Calculated minimum direct gaps for crystals that contain silver

What follows is a table of 9 crystals that contain silver. The minimum direct gaps in it were calculated at the LDA (VWN) level with FLEUR. Before these calculations, the structures had been relaxed with a different method, PBEsol. Only the mean atomic mass is not a result of the calculations, since it is just the formula weight divided by the number of atoms.

```
crystal,structure,mean atomic mass (u),minimum direct gap (eV)
LiAgCl2,R-3m,46.43,2.788
Cs2GaAgCl6,Fm-3m,65.61,0.562
Cu3AgO2,R-3m,55.08,0.787
CuAgCl2,P-4m2,60.58,0.255
GaAgO2,P6_3/mmc,52.40,1.847
Cs2AgBiCl6,Fm-3m,79.54,2.599
InAgO2,P6_3/mmc,63.67,0.990
TlAgI2,I4/mcm,141.51,1.194
BaAgSF,P4/nmm,74.06,1.377
```

Minimum direct gap and mean atomic mass don't seem to be connected in any obvious way here. Of all the entries, CuAgCl2 has the smallest minimum direct gap (0.255 eV), while LiAgCl2 has the largest (2.788 eV).